For 14 crystals of space group R3m that contain tellurium, the table gives the minimum optical phonon frequency, lattice parameter a, density and maximum zone-centre phonon frequency without LO shift as calculated with optB88-vdW using CP2K.

```json
[
  {"crystal": "ReTeS", "min. optical phonon at Γ (cm⁻¹)": 112.07, "a (Å)": 3.3669, "density (g/cm³)": 8.9, "max. phonon at Γ, no LO shift (cm⁻¹)": 360},
  {"crystal": "BiSbTeSe2", "min. optical phonon at Γ (cm⁻¹)": 46.67, "a (Å)": 4.2840, "density (g/cm³)": 6.5, "max. phonon at Γ, no LO shift (cm⁻¹)": 172},
  {"crystal": "HgSnTeSe", "min. optical phonon at Γ (cm⁻¹)": 54.81, "a (Å)": 4.3788, "density (g/cm³)": 7.5, "max. phonon at Γ, no LO shift (cm⁻¹)": 113},
  {"crystal": "Al2TeSe2", "min. optical phonon at Γ (cm⁻¹)": -101.15, "a (Å)": 3.8151, "density (g/cm³)": 4.6, "max. phonon at Γ, no LO shift (cm⁻¹)": 339},
  {"crystal": "ZnCdTeSe", "min. optical phonon at Γ (cm⁻¹)": 50.57, "a (Å)": 4.4006, "density (g/cm³)": 5.3, "max. phonon at Γ, no LO shift (cm⁻¹)": 204},
  {"crystal": "Ga2TeSe2", "min. optical phonon at Γ (cm⁻¹)": -59.95, "a (Å)": 3.8421, "density (g/cm³)": 5.7, "max. phonon at Γ, no LO shift (cm⁻¹)": 224},
  {"crystal": "NbTe2", "min. optical phonon at Γ (cm⁻¹)": 93.38, "a (Å)": 3.7532, "density (g/cm³)": 6.7, "max. phonon at Γ, no LO shift (cm⁻¹)": 225},
  {"crystal": "SnBiSbTe4", "min. optical phonon at Γ (cm⁻¹)": 29.93, "a (Å)": 4.4884, "density (g/cm³)": 6.4, "max. phonon at Γ, no LO shift (cm⁻¹)": 151},
  {"crystal": "GeSnTeSe", "min. optical phonon at Γ (cm⁻¹)": 56.83, "a (Å)": 4.2905, "density (g/cm³)": 5.6, "max. phonon at Γ, no LO shift (cm⁻¹)": 168},
  {"crystal": "WTe2", "min. optical phonon at Γ (cm⁻¹)": 116.86, "a (Å)": 3.6031, "density (g/cm³)": 9.0, "max. phonon at Γ, no LO shift (cm⁻¹)": 229},
  {"crystal": "MoTe2", "min. optical phonon at Γ (cm⁻¹)": 112.61, "a (Å)": 3.6242, "density (g/cm³)": 7.1, "max. phonon at Γ, no LO shift (cm⁻¹)": 270},
  {"crystal": "GeSb2Te2S2", "min. optical phonon at Γ (cm⁻¹)": 40.16, "a (Å)": 4.1559, "density (g/cm³)": 5.4, "max. phonon at Γ, no LO shift (cm⁻¹)": 227},
  {"crystal": "BiSbTe2Se", "min. optical phonon at Γ (cm⁻¹)": 40.57, "a (Å)": 4.3533, "density (g/cm³)": 6.6, "max. phonon at Γ, no LO shift (cm⁻¹)": 162},
  {"crystal": "GeBiSbTe4", "min. optical phonon at Γ (cm⁻¹)": 31.91, "a (Å)": 4.3912, "density (g/cm³)": 6.4, "max. phonon at Γ, no LO shift (cm⁻¹)": 168}
]
```

The density ranges from 4.6 g/cm³ for Al2TeSe2 to 9.0 g/cm³ for WTe2. The density and the minimum optical phonon frequency mostly rise together across the table. One exception is SnBiSbTe4. It has a higher density than ZnCdTeSe, 6.4 g/cm³ against 5.3 g/cm³, but a lower minimum optical phonon frequency, 29.93 cm⁻¹ against 50.57 cm⁻¹. The density hardly separates Ga2TeSe2 from GeSnTeSe (5.7 g/cm³ against 5.6 g/cm³), while the minimum optical phonon frequency does (-59.95 cm⁻¹ against 56.83 cm⁻¹).

Negative entries in the phonon table stand for imaginary frequencies. An imaginary frequency indicates that the structure, as given, is not stable.